Using the unnamed code at the r2SCAN level, the substitution energy and maximum gap near the Fermi level were obtained for 11 hafnium-doped crystals. They are listed below.

| crystal | crystal structure | defect | substitution energy (eV) | max. gap near the Fermi level (eV) |
|---|---|---|---|---|
| CdAs2 | I4_122 | Hf-doped, cell of 24 atoms | 0.942 | 0.22 |
| BiFeO3 | R3c | Hf-doped, cell of 30 atoms | -5.548 | 1.72 |
| TiO2 | I4/m | Hf-doped, cell of 36 atoms | -0.904 | 2.19 |
| TaNbO5 | P2/m | Hf-doped, cell of 28 atoms | 0.742 | 2.55 |
| LaVO4 | P2_1/c | Hf-doped, cell of 24 atoms | 1.176 | 2.64 |
| PbTiO3 | P4mm | Hf-doped, cell of 40 atoms | -2.580 | 2.70 |
| Ba2ZrTiO6 | Fm-3m | Hf-doped, cell of 40 atoms | -0.231 | 2.83 |
| LaTaO4 | Cmc2_1 | Hf-doped, cell of 24 atoms | 1.826 | 3.96 |
| MgO | rock salt | Hf-doped, cell of 54 atoms | 5.003 | 5.43 |
| LaLuF6 | P2/m | Hf-doped, cell of 32 atoms | 3.595 | 6.48 |
| CaF2 | fluorite | Hf-doped, cell of 24 atoms | 5.416 | 7.31 |

The substitution energy and the maximum gap near the Fermi level tend to rise together. The tendency does not hold for Hf-doped CdAs2 and Hf-doped PbTiO3. Although Hf-doped CdAs2 has the higher substitution energy of the two (0.942 eV, -2.580 eV), its maximum gap near the Fermi level of 0.22 eV is smaller than the 2.70 eV of Hf-doped PbTiO3. The tendency also fails for Hf-doped LaVO4 and Hf-doped Ba2ZrTiO6. Although Hf-doped LaVO4 has the higher substitution energy of the two (1.176 eV, against -0.231 eV for Hf-doped Ba2ZrTiO6), its maximum gap near the Fermi level is smaller: 2.64 eV as opposed to 2.83 eV. The defects are neutral, and their energies are for atoms exchanged with the pure elements.